### Band gaps of crystals of space group R3m, as calculated

What you see in the table are the band gaps of 8 crystals of space group R3m, calculated with r2SCAN+rVV10 using VASP. We took the structures as relaxed with r2SCAN and did not relax them again. Keep in mind that the mean atomic mass comes from the formula, not from the calculations.

```
crystal     mean atomic mass (u)  band gap (eV)
AlB4N5                     14.03            3.4
GaB4N5                     18.30            2.7
WSiSn2O8                   48.11            2.2
TaCu3Se3S                  80.07            1.8
TiWSiC                     67.95            0.0
TaWSiC                    101.22            0.0
TiTaNb2Ru8                101.93            0.0
InB4N5                     22.81            0.0
```

The band gap decreases steadily in AlB4N5 3.4 eV, GaB4N5 2.7 eV, InB4N5 0.0 eV, where one element steps down its group in the periodic table. In general, a higher mean atomic mass comes with a smaller band gap in this table, with some exceptions. TaCu3Se3S and InB4N5 go against the trend. TaCu3Se3S has the higher mean atomic mass of the two (80.07 u versus 22.81 u), but its band gap of 1.8 eV is larger than the 0.0 eV we get for InB4N5. The 3 crystals that contain boron have a mean band gap of 2.0 eV. For the rest, the mean is 0.8 eV. Whether all of these crystals can be made is not something these calculations show. Some exist only on paper.